The table lists formation energy, lattice parameter a and band gap for 10 crystals of space group P3m1 that contain sulfur, calculated with LDA in GPAW 26.7.0.

```
crystal    formation energy (eV/atom)  a (Å)  band gap (eV)
Hg8SeS7                       -0.2730   4.14            0.0
In4TeSe2S                     -0.4436   4.01            0.3
Mo2TeSeS2                     -0.7683   3.23            0.3
Ga4TeSeS2                     -0.5296   3.73            0.3
BeSnS2                        -0.6609   3.50            0.4
Cd8SeS7                       -0.6682   4.09            0.6
ZnBeHgS3                      -0.7031   3.71            0.9
MgCd2SeS2                     -0.8944   4.09            1.0
Zn8SeS7                       -0.8768   3.76            1.6
CaZn3S4                       -1.1054   3.83            1.9
```

The band gap is largest for CaZn3S4 (1.9 eV) and smallest for Hg8SeS7 (0.0 eV). Crystals with a larger band gap tend to have a lower formation energy. Not every pair fits. Although the band gap of BeSnS2 is larger than that of Mo2TeSeS2 (0.4 eV, 0.3 eV), its formation energy, -0.6609 eV/atom, is higher than the -0.7683 eV/atom of Mo2TeSeS2. The 3 crystals that contain zinc have a mean band gap of 1.5 eV, the others one of 0.4 eV.